# Calculation record: surface energy and mean nearest-neighbour distance of films that contain tantalum

The following table holds the surface energy and mean nearest-neighbour distance of 9 films that contain tantalum. The values come from calculations in MACE 0.3.16 with MACE-MPA-0.

```
crystal        crystal structure    film  surface energy (J/m²)  mean nearest-neighbour distance (Å)
TaSiC2(11-20)               P3m1   6.4 Å                  1.691                                1.876
Ta2ZnO6(100)            P4_2/mnm   4.7 Å                  0.788                                1.888
NaTaO3(001)                 Pnma  10.9 Å                  0.956                                2.007
Ta2VC3(001)                 Immm   9.3 Å                  2.731                                2.125
TaC(110)               rock salt   9.5 Å                  2.651                                2.170
TaFeSb(110)         half-Heusler   6.3 Å                  1.669                                2.505
Ta4GaSe8(001)              F-43m  10.3 Å                  0.273                                2.514
ScTaGe4(110)                F222   6.7 Å                  1.287                                2.600
TaGe2(0001)               P6_222  11.3 Å                  1.467                                2.678
```

Of all entries, TaGe2(0001) has the largest mean nearest-neighbour distance (2.678 Å) and TaSiC2(11-20) the smallest mean nearest-neighbour distance (1.876 Å). The surface energy and the mean nearest-neighbour distance appear unrelated in these data. TaSiC2(11-20) and TaFeSb(110) have nearly the same surface energy (1.691 J/m² and 1.669 J/m²) but clearly different mean nearest-neighbour distances (1.876 Å and 2.505 Å).